# Calculated formation energy and volume per atom of crystals that contain oxygen

Using Quantum ESPRESSO 7.5 and revPBE, we calculated the formation energy and volume per atom for 7 crystals that contain oxygen, and the table shows the results.

| crystal | formation energy (eV/atom) | volume per atom (Å³) |
|---|---|---|
| HfO2 (P4_2/nmc) | -3.332 | 11.55 |
| LaAlO3 (R-3c) | -3.111 | 11.36 |
| YAlO3 (R-3c) | -3.111 | 10.55 |
| TiSiO4 (I-4) | -2.836 | 21.10 |
| SiO2 (P6_222) | -2.682 | 14.13 |
| SiO2 (rutile) | -2.414 | 8.13 |
| ZrO (rock salt) | -2.102 | 12.32 |

There is no clear trend linking volume per atom and formation energy among these crystals. TiSiO4 has the largest volume per atom in the table, at 21.10 Å³, and SiO2 (rutile) the smallest, at 8.13 Å³.

Volumes from revPBE tend to be a little larger than measured, which makes the densities come out slightly low.